## Computed change in volume per atom and substitution energy of point defects in crystals that contain scandium

This table covers 14 point defects in crystals that contain scandium. For each crystal it gives change in volume per atom and substitution energy, as calculated with PBE in GPAW 26.7.0.

| crystal | crystal structure | defect | change in volume (%) | substitution energy (eV) |
|---|---|---|---|---|
| ScVSi2S2 | P4mm | Ti-doped, cell of 24 atoms | 0.969 | -1.429 |
| ScAl2P3 | P-6m2 | Se-doped, cell of 24 atoms | 1.133 | -0.618 |
| Sc2MnSe4 | I4_1/amd | Sb-doped, cell of 28 atoms | 2.585 | 1.685 |
| ScAlN2 | R-3m | Ge-doped, cell of 28 atoms | 0.250 | 3.728 |
| ScTa2AlO8 | Imm2 | P-doped, cell of 36 atoms | 3.022 | 8.337 |
| YScInN3 | Imm2 | Sn-doped, cell of 30 atoms | -0.169 | 0.874 |
| YSc2InN4 | I-4m2 | Pb-doped, cell of 32 atoms | 2.350 | 6.576 |
| LiScSn | half-Heusler | Zn-doped, cell of 24 atoms | 0.138 | -0.182 |
| ScFe2 | cubic Laves | Zr-doped, cell of 24 atoms | 0.388 | -0.148 |
| ScNbB4 | Pmmm | S-doped, cell of 24 atoms | 3.073 | 3.740 |
| LiSc2Ga2 | P4/mbm | Y-doped, cell of 30 atoms | 1.497 | -0.026 |
| ScCuSi | P-62m | In-doped, cell of 27 atoms | 2.347 | 1.060 |
| ScAl5N6 | R3 | S-doped, cell of 24 atoms | 5.303 | 2.455 |
| Sc2PBr3 | P4/mmm | S-doped, cell of 24 atoms | -0.167 | -1.836 |

The substitution energy ranges from -1.836 eV for S-doped Sc2PBr3 to 8.337 eV for P-doped ScTa2AlO8. Where the substitution energy is higher, the change in volume per atom is usually larger too. The tendency fails for Sn-doped YScInN3 and Ti-doped ScVSi2S2. The substitution energy is 0.874 eV for Sn-doped YScInN3 and -1.429 eV for Ti-doped ScVSi2S2. The change in volume per atom is -0.169 % for Sn-doped YScInN3 and 0.969 % for Ti-doped ScVSi2S2, so that of Sn-doped YScInN3 is smaller.

All defects here carry no charge. Atoms are exchanged with the pure elements in the energy reference.